### Calculated outward shift of the neighbours and maximum shift of a host atom of indium vacancies

For 16 indium vacancies, the outward shift of the neighbours and maximum shift of a host atom were calculated with PBEsol, using VASP, and the results are collected in the table.

\begin{tabular}{lrrrr}
\hline
crystal & crystal structure & defect & mean outward shift of neighbours (Å) & max. shift of a host atom (Å) \\
\hline
Sc3In & Cu3Au type & In vacancy, cell of 31 atoms & 0.023 & 0.02 \\
In5As4P & R3m & In vacancy (site 2 of 5), cell of 29 atoms & -0.379 & 0.41 \\
In4As3P & R3m & In vacancy (site 4 of 4), cell of 31 atoms & -0.343 & 0.45 \\
Al2InN3 & P3m1 & In vacancy (site 1 of 2), cell of 35 atoms & 0.037 & 0.08 \\
InPS4 & I-4 & In vacancy, cell of 29 atoms & -0.408 & 1.74 \\
GaIn4As3P2 & R3m & In vacancy (site 4 of 4), cell of 29 atoms & -0.285 & 0.49 \\
GaIn2Te2Se & P3m1 & In vacancy (next to 6 Te), cell of 23 atoms & 0.007 & 0.25 \\
In4Sb3P & Pmm2 & In vacancy (next to 1 P and 3 Sb), cell of 31 atoms & -0.454 & 0.58 \\
AlIn6As6P & Cm & In vacancy (site 5 of 6), cell of 27 atoms & -0.407 & 0.50 \\
In2AsP & P3m1 & In vacancy (next to 1 As and 3 P), cell of 35 atoms & -0.265 & 0.50 \\
InTlS2 & R-3m & In vacancy, cell of 27 atoms & 0.186 & 0.19 \\
AlGaIn2Sb2As2 & Pmm2 & In vacancy, cell of 31 atoms & -0.412 & 0.58 \\
GaIn2SbAs2 & P3m1 & In vacancy (next to 3 As and 1 Sb), cell of 23 atoms & -0.405 & 0.64 \\
In3SbP2 & P3m1 & In vacancy (next to 3 P and 1 Sb), +2\% biaxial strain in the (0001) plane, cell of 23 atoms & -0.655 & 2.39 \\
AlIn2Sb3 & I-4m2 & In vacancy, cell of 29 atoms & -0.499 & 0.56 \\
ScAlIn2N4 & R-3m & In vacancy, cell of 31 atoms & 0.098 & 0.13 \\
\hline
\end{tabular}

In the maximum shift of a host atom column, the top value is found for the In vacancy in In3SbP2 and the bottom value for the In vacancy in Sc3In, 2.39 Å and 0.02 Å respectively. Crystals with a larger maximum shift of a host atom tend to have a smaller outward shift of the neighbours. The In vacancy in InPS4 and the In vacancy in AlIn2Sb3 go against this tendency: the In vacancy in InPS4 has the larger maximum shift of a host atom (1.74 Å against 0.56 Å), yet its outward shift of the neighbours is larger, -0.408 Å against -0.499 Å. The tendency is broken by the In vacancy in In2AsP and the In vacancy in In5As4P as well. Here the larger maximum shift of a host atom belongs to the In vacancy in In2AsP, 0.50 Å as opposed to 0.41 Å, whereas the outward shift of the neighbours is larger for the In vacancy in In2AsP (-0.265 Å) than for the In vacancy in In5As4P (-0.379 Å). Splitting the table into the 8 crystals that contain phosphorus and the rest gives mean maximum shift of a host atom values of 0.88 Å and 0.31 Å.